Calculated values of the minimum direct gap, ionisation energy and electron affinity are presented for 8 films with (100) faces. The calculations were carried out with SIESTA 5.4.2 at the PBEsol level.

| crystal | crystal structure | film | minimum direct gap (eV) | ionisation energy (eV) | electron affinity (eV) |
|---|---|---|---|---|---|
| NaCuSe(100) | P4/nmm | 10.1 Å | 0.209 | 3.44 | 3.236 |
| Al3InO6(100) | – | 12 Å, In at the surface | 3.212 | 6.69 | 3.480 |
| SrHfO3(100) | I4/mcm | 11.4 Å | 4.027 | 5.76 | 1.750 |
| Si3GeC2(100) | Imm2 | 9.6 Å | 0.594 | 5.23 | 4.700 |
| KMgBi(100) | – | 7 Å, K at the surface | 0.411 | 3.34 | 2.937 |
| Zn5Se4S(100) | I-4m2 | 5.9 Å | 2.297 | 5.79 | 3.635 |
| Cs2NF(100) | – | 7 Å, Cs at the surface | 0.625 | 3.67 | 3.083 |
| Nb2SeCO2(100) | P2_1 | 5.4 Å | 1.128 | 5.17 | 4.215 |

In broad terms, the minimum direct gap tends to be larger where the ionisation energy is higher. One exception is NaCuSe(100) relative to KMgBi(100). The ionisation energy is 3.44 eV for NaCuSe(100) and 3.34 eV for KMgBi(100), but the minimum direct gap of NaCuSe(100), 0.209 eV, is smaller than the 0.411 eV of KMgBi(100). The ionisation energy of SrHfO3(100) (5.76 eV) is very close to that of Zn5Se4S(100) (5.79 eV), whereas their minimum direct gaps are distinctly different, at 4.027 eV and 2.297 eV respectively.